## The substitution energy and distance to the site's neighbours of point defects in crystals that contain antimony

What follows is a table of 7 point defects in crystals that contain antimony, each given with its substitution energy and distance to the site's neighbours. None of these figures was measured: they come from calculations with PET-OMat-S+D3(BJ), carried out in UPET.

```
crystal	crystal structure	defect	substitution energy (eV)	mean distance to neighbours (Å)
Na3Sb	P6_3/mmc	Sr-doped, cell of 24 atoms	-0.367	3.473
Bi4Sb2Te9	–	Pb-doped, sheet, cell of 30 atoms	-0.261	3.207
Sb4Te3S3	–	Sn-doped, sheet, cell of 20 atoms	-0.364	2.957
InSbTe2Se	R3m	As-doped, cell of 35 atoms	0.770	2.925
InSb3Te4Se2	P1	P-doped, cell of 30 atoms	1.157	2.646
Al2In2Sb3As	Pm	P-doped, cell of 32 atoms	-0.054	2.516
BiSbS2I2	Pmc2_1	Ge-doped, cell of 24 atoms	0.638	2.516
```

Similar distances to the site's neighbours of 2.957 Å and 2.925 Å conceal a clear difference in substitution energy between Sn-doped Sb4Te3S3 and As-doped InSbTe2Se: -0.364 eV compared with 0.770 eV. Broadly speaking, distance to the site's neighbours and substitution energy move in opposite directions in this table.

The trend fails for As-doped InSbTe2Se against P-doped Al2In2Sb3As: As-doped InSbTe2Se leads in distance to the site's neighbours (2.925 Å against 2.516 Å), but its substitution energy is higher (0.770 eV against -0.054 eV). Separating out the 3 crystals that contain indium gives an average distance to the site's neighbours of 2.696 Å for this group and 3.038 Å for all others.

The defects considered here are neutral, and their energies refer to atoms exchanged with the pure elements.